**Calculated distance to the site's neighbours, substitution energy and change in volume per atom for point defects in crystals that contain manganese**

The numbers below are calculated, not measured. They give distance to the site's neighbours, substitution energy and change in volume per atom for 7 point defects in crystals that contain manganese, from PET-OMat-S runs in UPET 0.3.1.

\begin{tabular}{lrrrrr}
\hline
crystal & crystal structure & defect & mean distance to neighbours (Å) & substitution energy (eV) & change in volume (\%) \\
\hline
MnCdSe2 & Cm & S-doped, cell of 32 atoms & 2.5382 & -0.1 & -0.9 \\
MnGaNi & P6\_3/mmc & Cr-doped, cell of 36 atoms & 2.6810 & 0.5 & -0.1 \\
MnRu2Sb & Heusler & Cr-doped, cell of 32 atoms & 2.6842 & 0.5 & 0.0 \\
Ti2MnOs & Heusler & Zn-doped, cell of 32 atoms & 2.7006 & -0.1 & 0.7 \\
MnZn & CsCl type & Au-doped, cell of 32 atoms & 2.7038 & 0.0 & 2.2 \\
MnGa2S4 & I-4 & Pb-doped, cell of 35 atoms & 2.7473 & 1.6 & 3.4 \\
Mg2Mn2N & Cmmm & Cd-doped, cell of 30 atoms & 2.9989 & -1.1 & 1.4 \\
\hline
\end{tabular}

If you sort by distance to the site's neighbours, the change in volume per atom mostly rises along with it. A larger distance to the site's neighbours tends to mean a larger change in volume per atom. Compare Cd-doped Mg2Mn2N with Au-doped MnZn. Cd-doped Mg2Mn2N has a larger distance to the site's neighbours (2.9989 Å against 2.7038 Å). Its change in volume per atom, though, is smaller: 1.4 % against 2.2 %. The distance to the site's neighbours ranges from 2.5382 Å for S-doped MnCdSe2 to 2.9989 Å for Cd-doped Mg2Mn2N.

The energies are for neutral defects, with atoms exchanged with the pure elements.